**Minimum optical phonon frequency, lattice parameter c and basal-plane Drude plasma energy across a set of crystals of the CdI2 type**

What follows is a table of 10 crystals of the CdI2 type together with their minimum optical phonon frequency, lattice parameter c and basal-plane Drude plasma energy. The values are not measured but calculated, using r2SCAN as implemented in the unnamed code.

```
crystal  min. optical phonon at Γ (cm⁻¹)   c (Å)  basal-plane Drude plasma energy (eV)
Cu2Ir                                 91  6.2935                                   7.1
Cu2Rh                                 99  6.2700                                   7.0
BaSi2                                139  5.3781                                   3.7
Hf2N                                 114  5.1584                                   4.1
SrSi2                                152  5.1578                                   3.2
Nb2C                                 154  4.9824                                   3.0
Ta2C                                 123  4.9427                                   3.7
Ti2N                                 197  4.7795                                   3.8
V2C                                  217  4.5027                                   2.7
Ta2Nb                                100  2.8719                                   6.8
```

- Comparing the minimum optical phonon frequency with the basal-plane Drude plasma energy, one finds that a higher minimum optical phonon frequency goes with a lower basal-plane Drude plasma energy in most of the table.
- The tendency does not hold everywhere. Compared with SrSi2, Ti2N has the higher minimum optical phonon frequency (197 cm⁻¹ against 152 cm⁻¹) but a basal-plane Drude plasma energy that is higher, 3.8 eV against 3.2 eV.
- The basal-plane Drude plasma energies range from 2.7 eV for V2C up to 7.1 eV for Cu2Ir.
- The series V2C 2.7 eV, Nb2C 3.0 eV, Ta2C 3.7 eV differs only in one element, taken from successively lower rows of the same group, and the basal-plane Drude plasma energy grows at every step.